# Films with (100) faces that contain tin: ionisation energy, electron affinity and band gap

Listed below are 7 films with (100) faces that contain tin with their ionisation energy, electron affinity and band gap. The values were calculated in GPAW 26.7.0 at the HSE06@PBE level. Before these calculations, all structures had been relaxed with r2SCAN.

| crystal | crystal structure | film | ionisation energy (eV) | electron affinity (eV) | band gap (eV) |
|---|---|---|---|---|---|
| ZnSn2O3(100) | C2/m | 8.9 Å | 5.5 | 2.75 | 2.74 |
| Si2Ge3Sn(100) | I-4m2 | 6.1 Å, H-capped | 4.8 | 3.09 | 1.68 |
| Si3Sn(100) | P2/m | 5.7 Å, H-capped | 5.2 | 3.23 | 1.98 |
| BeCdSn2P4(100) | I-4 | 5.7 Å | 4.9 | 3.44 | 1.49 |
| HfSnO4(100) | Cmmm | 10.1 Å | 8.5 | 5.64 | 2.83 |
| GeSnO4(100) | P-42_1m | 9.2 Å | 9.3 | 5.98 | 3.34 |
| SnO2(100) | Pbcn | 9.5 Å | 9.3 | 6.53 | 2.75 |

Where the electron affinity was larger, the ionisation energy was usually higher too. BeCdSn2P4(100) and ZnSn2O3(100) went against this. With an electron affinity of 3.44 eV, BeCdSn2P4(100) exceeded ZnSn2O3(100), at 2.75 eV, yet the ionisation energy of BeCdSn2P4(100) was 4.9 eV and thus lower than the 5.5 eV of ZnSn2O3(100). The calculated electron affinity was largest for SnO2(100) (6.53 eV) and smallest for ZnSn2O3(100) (2.75 eV).